The table below lists the electronic permittivity, minimum optical phonon frequency and band gap of 6 crystals that contain barium. All values were calculated with PBE+D3(BJ) in VASP 6.6.1.

| crystal | structure | electronic relative permittivity | min. optical phonon at Γ (cm⁻¹) | band gap (eV) |
|---|---|---|---|---|
| BaCl2 | P-62m | 3.30 | 39.0 | 4.6 |
| BaCl2 | Pnma | 3.27 | 34.4 | 5.0 |
| BaI2 | P-62m | 4.54 | 35.2 | 3.0 |
| BaI2 | Pnma | 4.46 | 25.7 | 3.3 |
| BaI2 | CdI2 type | 3.50 | 69.2 | 3.5 |
| BaCl2 | fluorite | 2.95 | 126.3 | 5.5 |

If the table is sorted by electronic permittivity in one direction, it is sorted by band gap in the other, with no crystal out of place. Looking at the electronic permittivity column, BaI2 (P-62m) comes out on top with 4.54 and BaCl2 (fluorite) at the bottom with 2.95.

Calculations with PBE+D3(BJ) generally give band gaps that are smaller than the measured ones.